## Crystals of space group R3: mean nearest-neighbour distance, formation energy and band gap

Here are 16 crystals of space group R3, each with its mean nearest-neighbour distance, formation energy and band gap as calculated by PW91. The calculations were run in SIESTA.

```
crystal	mean nearest-neighbour distance (Å)	formation energy (eV/atom)	band gap (eV)
Sc3AlO6	1.990	-3.5094	4.3
NaLiTaNbO6	1.990	-2.7718	4.1
Li2TiWO6	1.908	-2.5642	3.6
ScAlGa2O6	1.947	-2.6010	3.3
Sc2AlInO6	1.999	-3.0467	3.3
AlGa3O6	1.930	-2.1654	2.9
ScAlBi2O6	2.054	-2.2774	2.7
Na2TaNbO6	2.036	-2.6980	2.5
ScAlIn2O6	2.009	-2.4390	2.3
TaNbAg2O6	2.048	-2.0290	1.9
Ga4Ni3Pt	2.449	-0.4221	0.0
Nb3AlPtW3	2.612	-0.1506	0.0
V3AlO6	1.749	-2.1410	0.0
TiAlBi2O6	2.040	-2.1023	0.0
In4Ni3Pt	2.642	-0.0677	0.0
Nb3AlPtMo3	2.602	-0.2476	0.0
```

There is a general tendency in the table for a larger mean nearest-neighbour distance to go along with a higher formation energy. Compare Sc2AlInO6 and V3AlO6: the mean nearest-neighbour distance is larger for Sc2AlInO6 (1.999 Å, against 1.749 Å), while the formation energy is lower (-3.0467 eV/atom, against -2.1410 eV/atom). No crystal here exceeds In4Ni3Pt in mean nearest-neighbour distance, which reaches 2.642 Å, and none falls below V3AlO6, at 1.749 Å.

One limitation applies throughout: calculations like these do not establish that each crystal can be made, and some are purely hypothetical.